### Computed effective electron mass and Debye temperature of crystals of four elements

For 16 crystals of four elements, I calculated the effective electron mass and Debye temperature with PBEsol in VASP 6.6.1, and the results are in the table below.

\begin{tabular}{lrrr}
\hline
crystal & structure & electron mass (mₑ) & elastic Debye temperature (K) \\
\hline
Sc2AlGaN4 & Pmmm & 0.27 & 851.23 \\
Sc2SnPbO6 & R3 & 0.75 & 427.60 \\
Li2ZnSnS4 & I-42m & 0.25 & 289.70 \\
Rb2KNbO8 & I-42m & 2.27 & 250.75 \\
K2MgZnF6 & Fm-3m & 0.52 & 476.12 \\
Zn6TeSe3S2 & P3m1 & 0.10 & 283.09 \\
Al2Ga3InN6 & R3 & 0.20 & 621.00 \\
NaSn2BiO6 & R3 & 1.02 & 419.22 \\
AlB2BiO6 & C2 & 0.85 & 282.09 \\
BaCaHf2O6 & Fm-3m & 0.47 & 515.40 \\
Zn3CdSeS3 & Pm & 0.14 & 287.39 \\
BaLiTeF & P4/nmm & 0.49 & 242.63 \\
ZnBeCdTe3 & Cc & 0.12 & 222.50 \\
NaAgAu2F8 & I422 & 1.78 & 216.24 \\
Mg3ZnSi2O8 & P-3m1 & 0.38 & 580.09 \\
CsPbBr2Cl & P4/mmm & 0.20 & 139.13 \\
\hline
\end{tabular}

The largest effective electron mass belongs to Rb2KNbO8 (2.27 mₑ), while Zn6TeSe3S2 has the smallest (0.10 mₑ). I can't see any clear relation between the effective electron mass and the Debye temperature in this table. Averaged over the 6 crystals that contain zinc, the effective electron mass comes to 0.25 mₑ. For the rest it is 0.83 mₑ.